**Calculated net spin moment per atom, work function and mean nearest-neighbour distance for films with (110) faces**

The table lists net spin moment per atom, work function and mean nearest-neighbour distance for 7 films with (110) faces, all calculated at the r2SCAN level with the unnamed plane-wave code.

| crystal | crystal structure | film | net moment per atom (μB) | work function (eV) | mean nearest-neighbour distance (Å) |
|---|---|---|---|---|---|
| MnRhSb(110) | half-Heusler | 10.6 Å | 1.33 | 4.411 | 2.58 |
| FeNi(110) | P4/mmm | 3.5 Å | 1.97 | 4.559 | 2.42 |
| MnAl2Ni(110) | P4/mmm | 7.9 Å | 0.80 | 4.605 | 2.47 |
| Al2Fe3Co5(110) | – | 10 Å, Al at the surface | 1.62 | 4.720 | 2.40 |
| MnAlCo2(110) | – | 10 Å, Al at the surface | 1.29 | 4.762 | 2.43 |
| Fe3Co5Pd2(110) | – | 10 Å, Pd at the surface | 1.85 | 4.905 | 2.40 |
| VO2(110) | – | 13 Å, O at the surface | 0.33 | 5.744 | 1.82 |

Between MnRhSb(110) (4.411 eV) and VO2(110) (5.744 eV) lies the whole spread of work function in this table. The mean nearest-neighbour distance mostly runs against the work function here, with some exceptions. Compare MnAl2Ni(110) with FeNi(110). The work function of MnAl2Ni(110) is 4.605 eV, that of FeNi(110) 4.559 eV, and yet the mean nearest-neighbour distance of MnAl2Ni(110) (2.47 Å) is larger than that of FeNi(110) (2.42 Å). Splitting the table, the 3 crystals that contain manganese give a mean work function of 4.593 eV, and the remaining ones 4.982 eV.